# Computed minimum direct gap, density and volume per atom for crystals of space group Fm-3m

Below are 10 crystals of space group Fm-3m. Their minimum direct gap, density and volume per atom were calculated with LDA. The program was VASP. The column with the mean atomic mass needs no calculation. The formula determines it. Keep in mind that some of these crystals exist only on paper. The calculations do not show which of them can be made.

| crystal | minimum direct gap (eV) | density (g/cm³) | mean atomic mass (u) | volume per atom (Å³) |
|---|---|---|---|---|
| Li6MgCl8 | 6.1 | 2.3 | 23.3 | 16.50 |
| BaCaTi2O6 | 1.8 | 5.2 | 36.9 | 11.76 |
| NaLaZr2O6 | 2.7 | 5.4 | 44.0 | 13.55 |
| Cs2NaScF6 | 7.1 | 4.7 | 44.8 | 15.83 |
| Ba2LaNbO6 | 3.1 | 6.3 | 60.2 | 15.82 |
| La2AlBiO6 | 1.1 | 7.6 | 61.0 | 13.31 |
| K2SeBr6 | 1.7 | 4.1 | 70.7 | 28.56 |
| Ba2TaBiO6 | 2.4 | 8.2 | 76.1 | 15.41 |
| TaPb2BiO6 | 0.6 | 9.9 | 90.0 | 15.04 |
| Ba2FeI6 | 0.4 | 6.2 | 121.3 | 32.42 |

The mean atomic mass and the minimum direct gap tend to move in opposite directions. There may be exceptions. Not every pair follows the trend. For Ba2LaNbO6, the mean atomic mass is 60.2 u and the minimum direct gap is 3.1 eV. For BaCaTi2O6, they are 36.9 u and 1.8 eV. So Ba2LaNbO6 has the higher mean atomic mass but the larger minimum direct gap. No crystal in the table has a minimum direct gap above that of Cs2NaScF6, which is 7.1 eV. No crystal has one below that of Ba2FeI6, which is 0.4 eV. NaLaZr2O6 and Cs2NaScF6 have nearly the same mean atomic mass: 44.0 u and 44.8 u. Their minimum direct gaps differ clearly: 2.7 eV and 7.1 eV.